Calculated distance to the site's neighbours, change in volume per atom and density of states near the Fermi level for point defects in crystals that contain hafnium

For 11 point defects in crystals that contain hafnium, we calculated the distance to the site's neighbours, change in volume per atom and density of states near the Fermi level with PBEsol in VASP 6.6.1, and the results are collected below.

```json
[
  {"crystal": "ZrHfTi2N4", "crystal structure": "I4/mmm", "defect": "Mo-doped, cell of 32 atoms", "mean distance to neighbours (Å)": 2.19, "change in volume (%)": -1.01, "DOS within 0.4 eV of the Fermi level (states/eV per atom)": 0.402},
  {"crystal": "HfTiN2", "crystal structure": "P4/mmm", "defect": "Zr-doped, cell of 32 atoms", "mean distance to neighbours (Å)": 2.21, "change in volume (%)": 0.32, "DOS within 0.4 eV of the Fermi level (states/eV per atom)": 0.389},
  {"crystal": "ZrHfN2", "crystal structure": "P-6m2", "defect": "25% O, −1.2% biaxial strain in the (0001) plane", "mean distance to neighbours (Å)": 2.30, "change in volume (%)": 0.98, "DOS within 0.4 eV of the Fermi level (states/eV per atom)": 0.308},
  {"crystal": "Zr2Hf5NbN8", "crystal structure": "Pm", "defect": "12.5% O", "mean distance to neighbours (Å)": 2.33, "change in volume (%)": 0.24, "DOS within 0.4 eV of the Fermi level (states/eV per atom)": 0.308},
  {"crystal": "Zr3HfN4", "crystal structure": "Cmmm", "defect": "Bi-doped, cell of 32 atoms", "mean distance to neighbours (Å)": 2.38, "change in volume (%)": 2.49, "DOS within 0.4 eV of the Fermi level (states/eV per atom)": 0.317},
  {"crystal": "Hf2Nb2PC2N", "crystal structure": "I4/mmm", "defect": "O-doped, cell of 32 atoms", "mean distance to neighbours (Å)": 2.42, "change in volume (%)": 0.60, "DOS within 0.4 eV of the Fermi level (states/eV per atom)": 0.400},
  {"crystal": "HfTiN", "crystal structure": "Cmmm", "defect": "25% Pb", "mean distance to neighbours (Å)": 2.52, "change in volume (%)": 2.92, "DOS within 0.4 eV of the Fermi level (states/eV per atom)": 0.548},
  {"crystal": "Hf8Al3Ge", "crystal structure": "P422", "defect": "Zn-doped, cell of 24 atoms", "mean distance to neighbours (Å)": 2.78, "change in volume (%)": -0.47, "DOS within 0.4 eV of the Fermi level (states/eV per atom)": 0.890},
  {"crystal": "HfTiSiGe", "crystal structure": "Pmmm", "defect": "25% Ga", "mean distance to neighbours (Å)": 2.82, "change in volume (%)": -0.31, "DOS within 0.4 eV of the Fermi level (states/eV per atom)": 0.559},
  {"crystal": "HfNi2", "crystal structure": "cubic Laves", "defect": "Ti-doped, cell of 24 atoms", "mean distance to neighbours (Å)": 2.82, "change in volume (%)": -1.00, "DOS within 0.4 eV of the Fermi level (states/eV per atom)": 0.829},
  {"crystal": "Hf", "crystal structure": "Cmcm", "defect": "3.12% Zr, +0.75% biaxial strain in the (10-10) plane", "mean distance to neighbours (Å)": 3.14, "change in volume (%)": 0.03, "DOS within 0.4 eV of the Fermi level (states/eV per atom)": 0.907}
]
```

Crystals with a higher density of states near the Fermi level mostly show a larger distance to the site's neighbours as well, with some exceptions. This does not hold for Mo-doped ZrHfTi2N4 and Zr2Hf5NbN8 with 12.5% O. The density of states near the Fermi level of Mo-doped ZrHfTi2N4 is higher (0.402 states/eV per atom against 0.308 states/eV per atom), but its distance to the site's neighbours of 2.19 Å is smaller than the 2.33 Å of Zr2Hf5NbN8 with 12.5% O. The mean distance to the site's neighbours is 2.34 Å for the 7 crystals that contain nitrogen and 2.89 Å for all the others. The distance to the site's neighbours is largest for Hf with 3.12% Zr and smallest for Mo-doped ZrHfTi2N4, at 3.14 Å and 2.19 Å respectively.